Results for crystals that contain carbon: maximum zone-centre phonon frequency without LO shift, density and minimum optical phonon frequency

In the table, calculated values of the maximum zone-centre phonon frequency without LO shift, density and minimum optical phonon frequency are given for 15 crystals that contain carbon. The calculations were performed with SIESTA at the WC level.

```
crystal            max. phonon at Γ, no LO shift (cm⁻¹)  density (g/cm³)  min. optical phonon at Γ (cm⁻¹)
Li2P2C (I4/mmm)                                 1210.16             1.22                             81.5
Na6SeC (Pmmm)                                    314.65             1.67                            -61.2
MgC2 (I4/mmm)                                   1862.80             2.23                            222.7
CaCN2 (R-3m)                                    2058.73             2.31                            254.7
SrC2 (P-1)                                      1835.21             3.31                            197.5
Si4GeC3 (P-43m)                                  663.28             3.58                            198.5
K2PtC2 (P-3m1)                                  1799.07             4.22                             53.7
LaC2 (I4/mmm)                                   1638.22             5.44                            296.8
ScZn3C2 (P6/mmm)                                 475.12             6.07                            -73.4
Ti2SnC (P6_3/mmc)                                626.20             6.39                             70.2
YZn3C2 (P6/mmm)                                  403.84             6.74                           -199.1
LaZn3C2 (P6/mmm)                                 359.23             7.40                           -311.1
HgSnCO (R3m)                                     608.21             8.76                             39.7
TiTaCN (P4/mmm)                                  626.92            10.27                            217.7
TaNbC2 (P4/mmm)                                  622.96            11.17                            183.3
```

The highest maximum zone-centre phonon frequency without LO shift in the table is found for CaCN2 (2058.73 cm⁻¹), and the lowest for Na6SeC (314.65 cm⁻¹). A tendency is observed for the maximum zone-centre phonon frequency without LO shift to be higher where the minimum optical phonon frequency is higher. Not every pair fits. For TiTaCN the minimum optical phonon frequency is 217.7 cm⁻¹ and the maximum zone-centre phonon frequency without LO shift is 626.92 cm⁻¹. For K2PtC2 they are 53.7 cm⁻¹ and 1799.07 cm⁻¹. The maximum zone-centre phonon frequency without LO shift of TiTaCN is lower, although its minimum optical phonon frequency is higher. A pair with closely matching minimum optical phonon frequencies is formed by SrC2 (197.5 cm⁻¹) and Si4GeC3 (198.5 cm⁻¹). Their maximum zone-centre phonon frequencies without LO shift are nevertheless clearly apart, at 1835.21 cm⁻¹ and 663.28 cm⁻¹.

Imaginary phonon frequencies are represented in the table by negative numbers. When at least one is found, the structure cannot be regarded as stable in this form.